For 13 crystals that contain gallium, the band gaps were calculated with HSE06@PBE using GPAW 26.7.0, and the results are given below. These calculations start from structures relaxed with another method, PBEsol. Unlike the other columns, the mean atomic mass comes directly from the formula, not from the calculations.

| crystal | mean atomic mass (u) | band gap (eV) |
|---|---|---|
| AlGa7As8 (P3m1) | 69.7 | 1.31 |
| Ga4InAs5 (I-4) | 76.8 | 0.91 |
| AlGa2SbAs2 (Cm) | 73.0 | 0.92 |
| GaAlSb2 (I-42d) | 85.1 | 1.35 |
| Al5Ga2InAs6P2 (Pm) | 56.3 | 1.92 |
| Al3Ga3As2P4 (Cm) | 47.0 | 2.05 |
| Sr2GaSbO6 (P4/mcc) | 46.3 | 2.76 |
| Mg4Ga2O7 (P6_3/mmc) | 26.8 | 4.10 |
| AlGaO3 (Pnma) | 28.9 | 4.46 |
| Al3Ga3P2N4 (Cm) | 34.0 | 3.43 |
| Y2GaBN4 (Pm) | 39.3 | 2.94 |
| Sr2TaGaO6 (Fm-3m) | 52.2 | 5.87 |
| Al2GaN3 (Immm) | 27.6 | 3.99 |

Crystals with a larger band gap mostly have a lower mean atomic mass, though not without exception. The tendency does not hold for Sr2TaGaO6 and Al3Ga3P2N4. With 5.87 eV against 3.43 eV, Sr2TaGaO6 leads in band gap, while its mean atomic mass of 52.2 u is higher than the 34.0 u of Al3Ga3P2N4. Likewise, GaAlSb2 has a larger band gap than AlGa2SbAs2, with 1.35 eV against 0.92 eV, and yet the mean atomic mass of GaAlSb2, at 85.1 u, is higher than the value of 73.0 u for AlGa2SbAs2. Of all entries, Sr2TaGaO6 has the largest band gap, 5.87 eV, and Ga4InAs5 the smallest, 0.91 eV. These calculations do not show whether all of these crystals can be made, and some exist only on paper.